# Crystals that contain indium, with computed effective electron mass and band gap

The table below lists the effective electron mass and band gap of 11 crystals that contain indium, as calculated with LDA in VASP.

| crystal | electron mass (mₑ) | band gap (eV) |
|---|---|---|
| Sc6GaInN8 (Immm) | 0.22 | 0.46 |
| La2GaInO6 (R-3) | 0.57 | 3.62 |
| VInPb2O6 (Amm2) | 1.24 | 2.07 |
| Al3InSb2As2 (Fmm2) | 0.09 | 0.47 |
| NbIn2SbO8 (P2) | 0.38 | 2.64 |
| AlIn3O6 (R32) | 0.22 | 1.93 |
| ScGa2InO6 (P-3m1) | 0.31 | 2.28 |
| Al2GaInN4 (P-42m) | 0.23 | 2.08 |
| In2Si2O7 (C2/m) | 0.37 | 3.03 |
| Ga7InP8 (P3m1) | 0.18 | 0.84 |
| GaIn2AsP2 (Imm2) | 0.04 | 0.54 |

The largest effective electron mass in the table is found for VInPb2O6, at 1.24 mₑ, and the smallest effective electron mass for GaIn2AsP2, at 0.04 mₑ. If the crystals are compared pairwise, the one with the larger band gap mostly also has the larger effective electron mass. The trend does not hold for In2Si2O7 and VInPb2O6: although In2Si2O7 has the larger band gap of the two (3.03 eV against 2.07 eV), its effective electron mass of 0.37 mₑ is smaller than the 1.24 mₑ of VInPb2O6. The 6 crystals that contain oxygen have a mean effective electron mass of 0.52 mₑ, whereas the mean for the others is 0.15 mₑ. A similar band gap does not guarantee a similar effective electron mass. For VInPb2O6 and Al2GaInN4, the band gap is 2.07 eV and 2.08 eV, but the effective electron mass is 1.24 mₑ and 0.23 mₑ.